### Point defects in crystals that contain sulfur: gap between filled and empty levels and maximum atomic spin moment

Calculated values of gap between filled and empty levels and maximum atomic spin moment for 12 point defects in crystals that contain sulfur follow. Method: PBE0@PBE, program: GPAW 26.7.0. Before the calculations, each structure was relaxed using PBE.

```json
[
  {"crystal": "Na5AuSO2", "crystal structure": "P4/mmm", "defect": "Pb-doped, cell of 36 atoms", "gap between filled and empty levels (eV)": 1.74, "max. spin moment of an atom (μB)": 0.112},
  {"crystal": "Li2S", "crystal structure": "antifluorite", "defect": "Cd-doped, cell of 48 atoms", "gap between filled and empty levels (eV)": 1.47, "max. spin moment of an atom (μB)": 0.160},
  {"crystal": "Mg2C2S3O3", "crystal structure": "C2", "defect": "N-doped, cell of 30 atoms", "gap between filled and empty levels (eV)": 2.13, "max. spin moment of an atom (μB)": 0.189},
  {"crystal": "BaSeS", "crystal structure": "Cc", "defect": "As-doped, cell of 24 atoms", "gap between filled and empty levels (eV)": 1.66, "max. spin moment of an atom (μB)": 0.200},
  {"crystal": "MgZnSeS", "crystal structure": "Pmm2", "defect": "As-doped, cell of 32 atoms", "gap between filled and empty levels (eV)": 1.92, "max. spin moment of an atom (μB)": 0.244},
  {"crystal": "Ca2ZrHfS6", "crystal structure": "R3", "defect": "As-doped, cell of 30 atoms", "gap between filled and empty levels (eV)": 1.70, "max. spin moment of an atom (μB)": 0.250},
  {"crystal": "Rb2PtS2", "crystal structure": "Immm", "defect": "14.3% Au", "gap between filled and empty levels (eV)": 1.68, "max. spin moment of an atom (μB)": 0.264},
  {"crystal": "Ca2CdHgS4", "crystal structure": "P3m1", "defect": "P-doped, cell of 32 atoms", "gap between filled and empty levels (eV)": 1.84, "max. spin moment of an atom (μB)": 0.272},
  {"crystal": "S", "crystal structure": "P3_121", "defect": "Sb-doped, cell of 27 atoms", "gap between filled and empty levels (eV)": 2.33, "max. spin moment of an atom (μB)": 0.291},
  {"crystal": "Mo3Se2S4", "crystal structure": "–", "defect": "I-doped, sheet, cell of 27 atoms", "gap between filled and empty levels (eV)": 1.38, "max. spin moment of an atom (μB)": 0.500},
  {"crystal": "W2MoSe3S3", "crystal structure": "–", "defect": "11.1% I, sheet", "gap between filled and empty levels (eV)": 1.65, "max. spin moment of an atom (μB)": 0.576},
  {"crystal": "BaPbS2O8", "crystal structure": "Pmc2_1", "defect": "S vacancy (site 2 of 2), cell of 23 atoms", "gap between filled and empty levels (eV)": 2.28, "max. spin moment of an atom (μB)": 0.599}
]
```

Of all entries, Sb-doped S reaches the largest gap between filled and empty levels (2.33 eV), while I-doped Mo3Se2S4 has the smallest (1.38 eV). The maximum atomic spin moment and the gap between filled and empty levels do not follow each other in any clear way here. For the remaining entries the mean gap between filled and empty levels is 1.74 eV, against 2.05 eV for the 3 that contain oxygen.